The table lists the substitution energy and change in volume per atom of 7 tin-doped crystals that contain nitrogen, calculated with r2SCAN+rVV10 in the unnamed code.

```
crystal     crystal structure                      defect  substitution energy (eV)  change in volume (%)
ScAlN2                  P-3m1  Sn-doped, cell of 48 atoms                       5.5                 0.173
Ga6P5N                     Cm  Sn-doped, cell of 36 atoms                       1.2                 1.502
ScAl2In3N6               P31m  Sn-doped, cell of 36 atoms                       1.1                 0.481
YScInN3                  Imm2  Sn-doped, cell of 54 atoms                       1.2                -0.160
MoN                    P6_3mc  Sn-doped, cell of 32 atoms                       4.9                 1.730
ZnSiN2                 Pna2_1  Sn-doped, cell of 32 atoms                       4.2                 3.527
SiN2                     Pa-3  Sn-doped, cell of 48 atoms                       4.8                 2.924
```

The table shows no clear relation between substitution energy and change in volume per atom. Energies of the neutral defects are referred to the pure elements, with which the atoms are exchanged.